Using GPAW with PBE0@PBE, the band gaps were calculated for 10 crystals that contain cadmium. The table below shows what came out. The crystal structures used here were relaxed beforehand with a different method, PBE. The mean atomic mass is not a result of the calculations. It follows directly from the chemical formula.

```
crystal	structure	mean atomic mass (u)	band gap (eV)
ZnCdTe2	Pmm2	108	2.21
Cd8Te3Se3S2	Pm	99	1.53
Cd4TeS3	Amm2	84	1.71
ZnCdSe2	P-4m2	84	2.23
ZnCdHgS3	P3m1	79	2.08
Mg2ZnCdSe4	Pm	68	3.12
Cs2CdF4	I4/mmm	65	6.77
ZnCd2S3	I-4m2	64	2.87
Zn3CdO4	P3m1	47	2.30
MgCdO2	P3m1	42	2.85
```

Comparing any two crystals in the table, the one with the larger band gap will usually have the lower mean atomic mass. This is a general pattern rather than a rule without exceptions. Mg2ZnCdSe4 does not follow this pattern. Its band gap of 3.12 eV is larger than the 2.30 eV of Zn3CdO4, yet its mean atomic mass, 68 u, is higher than that of Zn3CdO4 (47 u). The band gap spans a range from 1.53 eV for Cd8Te3Se3S2 up to 6.77 eV for Cs2CdF4. These are the smallest and largest values in the table. If we pick out the 3 crystals that contain tellurium, their mean band gap comes to 1.82 eV. The others have a mean band gap of 3.17 eV.